Maximum atomic spin moment and mean nearest-neighbour distance of crystals that contain tungsten

Here we compare 19 crystals that contain tungsten. For each, the table gives the maximum atomic spin moment and mean nearest-neighbour distance. These were calculated with PBEsol, using Quantum ESPRESSO.

```json
[
  {"crystal": "TiV3W8 (P-4m2)", "max. spin moment of an atom (μB)": 0.569, "mean nearest-neighbour distance (Å)": 2.732},
  {"crystal": "Sr2FeWSe6 (Fm-3m)", "max. spin moment of an atom (μB)": 3.026, "mean nearest-neighbour distance (Å)": 2.653},
  {"crystal": "HfFe2W (P4/mmm)", "max. spin moment of an atom (μB)": 1.123, "mean nearest-neighbour distance (Å)": 2.595},
  {"crystal": "Ti2VMn4W (R-3m)", "max. spin moment of an atom (μB)": 0.184, "mean nearest-neighbour distance (Å)": 2.493},
  {"crystal": "Co7W (Fm-3m)", "max. spin moment of an atom (μB)": 2.021, "mean nearest-neighbour distance (Å)": 2.488},
  {"crystal": "CoNi2W (Pmmm)", "max. spin moment of an atom (μB)": 0.765, "mean nearest-neighbour distance (Å)": 2.432},
  {"crystal": "TiWCN (P3m1)", "max. spin moment of an atom (μB)": 0.304, "mean nearest-neighbour distance (Å)": 2.158},
  {"crystal": "Ba2MnWO6 (Fm-3m)", "max. spin moment of an atom (μB)": 4.052, "mean nearest-neighbour distance (Å)": 2.146},
  {"crystal": "HfCrWN3 (P3m1)", "max. spin moment of an atom (μB)": 1.912, "mean nearest-neighbour distance (Å)": 2.119},
  {"crystal": "Sr2NiWO6 (P4/mcc)", "max. spin moment of an atom (μB)": 1.093, "mean nearest-neighbour distance (Å)": 2.065},
  {"crystal": "Sr2NiWO6 (I4/m)", "max. spin moment of an atom (μB)": 1.573, "mean nearest-neighbour distance (Å)": 2.062},
  {"crystal": "Sr2NiWO6 (P4/mbm)", "max. spin moment of an atom (μB)": 0.704, "mean nearest-neighbour distance (Å)": 2.042},
  {"crystal": "HfTi2WO8 (Pmmm)", "max. spin moment of an atom (μB)": 0.291, "mean nearest-neighbour distance (Å)": 1.977},
  {"crystal": "Nb2VWO8 (Cmm2)", "max. spin moment of an atom (μB)": 1.225, "mean nearest-neighbour distance (Å)": 1.966},
  {"crystal": "HfTi2WO8 (P2)", "max. spin moment of an atom (μB)": 0.380, "mean nearest-neighbour distance (Å)": 1.959},
  {"crystal": "Ti3WO8 (C222)", "max. spin moment of an atom (μB)": 0.242, "mean nearest-neighbour distance (Å)": 1.939},
  {"crystal": "VWO4 (Pmn2_1)", "max. spin moment of an atom (μB)": 1.057, "mean nearest-neighbour distance (Å)": 1.931},
  {"crystal": "CrWO4 (P-42_1m)", "max. spin moment of an atom (μB)": 1.327, "mean nearest-neighbour distance (Å)": 1.916},
  {"crystal": "Li2NiW2O8 (P-1)", "max. spin moment of an atom (μB)": 1.520, "mean nearest-neighbour distance (Å)": 1.876}
]
```

In this table, knowing the mean nearest-neighbour distance of a crystal tells us little about its maximum atomic spin moment. The range of the maximum atomic spin moment runs from 0.184 μB for Ti2VMn4W to 4.052 μB for Ba2MnWO6.